Calculated values of maximum gap near the Fermi level and maximum atomic spin moment are given below for 11 point defects in crystals that contain oxygen. All calculations used rVV10 and were run in VASP. Structural relaxation was carried out separately, with r2SCAN, prior to these calculations.

```
crystal    crystal structure                                     defect  max. gap near the Fermi level (eV)  max. spin moment of an atom (μB)
LiLa2FeO6                R-3                 Ir-doped, cell of 40 atoms                                 0.3                               2.2
SiO2                P4_12_12                 Pt-doped, cell of 24 atoms                                 2.9                               0.9
LaYH6O6                  P-6  H vacancy (site 2 of 2), cell of 27 atoms                                 3.1                               0.6
ZrO2                  Pca2_1                                     25% Ca                                 3.3                               0.5
CdSnO3                   R32               Sn vacancy, cell of 29 atoms                                 0.4                               0.4
GaBO3                   R-3c                 Ge-doped, cell of 40 atoms                                 2.7                               0.3
GeO2                    Pbcn                                   12.5% Ag                                 0.9                               0.3
MgSiO3                   R-3                 Sb-doped, cell of 40 atoms                                 3.0                               0.3
SrTiO3                I4/mcm                 Ba-doped, cell of 40 atoms                                 1.4                               0.2
YGaO3                 P6_3cm                 Cd-doped, cell of 30 atoms                                 2.6                               0.1
Zr3HfO8                 Amm2                  Y-doped, cell of 24 atoms                                 4.2                               0.1
```

For this set of crystals, knowing the maximum gap near the Fermi level gives little guide to the maximum atomic spin moment.